Mean nearest-neighbour distance and formation energy of crystals of three elements, computed values

Listed here are 7 crystals of three elements together with their mean nearest-neighbour distance and formation energy, which were computed with AM05 using SIESTA 5.4.2. The column of mean atomic masses is taken from the formulas and does not come from the calculations.

| crystal | structure | mean nearest-neighbour distance (Å) | mean atomic mass (u) | formation energy (eV/atom) |
|---|---|---|---|---|
| PdPtTe4 | P2/m | 2.7068 | 135 | -0.273 |
| MgIn2Te4 | I-4 | 2.8225 | 109 | -0.451 |
| CuBiSe2 | R3m | 2.5670 | 108 | -0.029 |
| SrSbBr | Fdd2 | 3.0732 | 96 | -1.007 |
| ZnPbS2 | R-3m | 2.6674 | 84 | -0.501 |
| Ga3As2P | P3m1 | 2.4169 | 65 | -0.355 |
| K8SeS3 | Pm-3m | 3.2345 | 41 | -1.159 |

Of all the crystals in the table, K8SeS3 shows the largest mean nearest-neighbour distance (3.2345 Å) and Ga3As2P the smallest (2.4169 Å). There is a general tendency for the mean nearest-neighbour distance to be smaller in crystals whose formation energy is higher. The tendency does not hold for every pair. PdPtTe4 has the higher formation energy (-0.273 eV/atom against -0.501 eV/atom for ZnPbS2), yet its mean nearest-neighbour distance of 2.7068 Å is larger than that of ZnPbS2, at 2.6674 Å.